The table lists the volume per atom and minimum optical phonon frequency of 11 crystals that contain tellurium. All values were calculated with PET-OMat-S in UPET.

| crystal | structure | volume per atom (Å³) | min. optical phonon at Γ (cm⁻¹) |
|---|---|---|---|
| Mn2TeSe | P3m1 | 29.0 | 41.60 |
| BiSb3Te3Se3 | Cm | 33.4 | 38.37 |
| Mg4HgTe5 | I-4 | 35.0 | 35.10 |
| NaAsTeSe | P3m1 | 34.7 | 34.05 |
| MgAg2SiTe4 | I-4 | 32.0 | 28.66 |
| MgZn4Te5 | R3m | 30.5 | 24.54 |
| Zn7HgTe7Se | Pm | 29.7 | 18.67 |
| Zn2TeSe | R-3m | 21.7 | -50.81 |
| Zn3SnTe4 | P4/mmm | 26.4 | -62.95 |
| LuGa3Te4 | I422 | 26.4 | -70.81 |
| KCuTeN2 | P-4m2 | 19.9 | -223.63 |

Crystals with a larger volume per atom mostly have a higher minimum optical phonon frequency as well. NaAsTeSe and Mn2TeSe go against this tendency. The volume per atom of NaAsTeSe is larger (34.7 Å³ against 29.0 Å³), yet its minimum optical phonon frequency is lower (34.05 cm⁻¹ against 41.60 cm⁻¹). The volume per atom is largest for Mg4HgTe5 and smallest for KCuTeN2. The 3 crystals that contain magnesium have a mean volume per atom of 32.5 Å³. The others have a mean of 27.6 Å³.

In the table, imaginary phonon frequencies are given with a negative sign. Any structure with such a frequency is unstable in this form. Whether every crystal here can be made is not shown by calculations of this kind. Some of them exist only on paper.